For 9 crystals of space group P3m1, the table gives minimum optical phonon frequency, volume per atom and formation energy as calculated with PET-MAD-S 1.6 in UPET 0.3.1.

| crystal | min. optical phonon at Γ (cm⁻¹) | volume per atom (Å³) | formation energy (eV/atom) |
|---|---|---|---|
| ScAl2BAs4 | 11 | 21.861 | -0.37 |
| Au2ICl | -74 | 30.123 | 0.04 |
| HfTaC | 124 | 14.824 | -0.76 |
| ScAl2InN4 | 89 | 12.652 | -1.22 |
| YSc4BN6 | -353 | 13.682 | -1.52 |
| Si5Sn6C | 13 | 25.471 | 0.53 |
| Na2AuBr2Cl | -55 | 24.652 | -1.25 |
| ZrTaNb4N6 | 77 | 10.885 | -1.43 |
| ScAlP2 | 76 | 23.385 | -0.88 |

As a rule, where the formation energy is higher, the volume per atom is larger too. One exception is HfTaC. Its formation energy is higher than that of Na2AuBr2Cl, -0.76 eV/atom against -1.25 eV/atom, but its volume per atom is smaller, 14.824 Å³ against 24.652 Å³. For the 3 crystals that contain nitrogen, the mean formation energy is -1.39 eV/atom. For the rest it is -0.45 eV/atom.

In this table a negative frequency stands for an imaginary one, which means the structure is not stable in this form.